### Calculated lattice parameter b and density for crystals of space group Cmm2 that contain oxygen

Below are lattice parameter b and density of 6 crystals of space group Cmm2 that contain oxygen. All values were calculated with LDA using Quantum ESPRESSO.

```
crystal    b (Å)  density (g/cm³)
NbIrRu2O8   6.53            8.087
TiTa2NbO8   6.72            7.916
Ta2NbRuO8   6.78            8.559
HfTa2NbO8   6.80            9.139
TaNbMo2O8   6.88            7.433
Ta2NbMoO8   6.89            8.401
```

The lattice parameter b is largest for Ta2NbMoO8 at 6.89 Å and smallest for NbIrRu2O8 at 6.53 Å. The lattice parameter b and the density do not follow each other in any clear way here. Volumes from LDA tend to come out slightly smaller than measured ones, which makes the densities slightly too high.